Crystals that contain scandium: band gaps

For 8 crystals that contain scandium, the table gives the band gaps as calculated with LDA (VWN). The calculations were run in FLEUR. The relaxation of the structures was done separately, with r2SCAN, before these calculations. Unlike the other columns, the mean atomic mass was not calculated but taken from the formula.

\begin{tabular}{lrrr}
\hline
crystal & structure & band gap (eV) & mean atomic mass (u) \\
\hline
ScHf5 & P-62m & 0.00 & 156.2 \\
ScTlS2 & P6\_3/mmc & 0.81 & 78.4 \\
Sc2Ga & P6\_3/mmc & 0.00 & 53.2 \\
MgScS2I & I-4m2 & 1.93 & 52.1 \\
ScInN2 & C2/m & 1.36 & 46.9 \\
Sc5InN6 & C2/m & 0.32 & 35.3 \\
LiSc & P4/mmm & 0.00 & 25.9 \\
LiSc & P4/nmm & 0.00 & 25.9 \\
\hline
\end{tabular}

Comparing the band gap with the mean atomic mass, there is no clear relation between them for this set of crystals.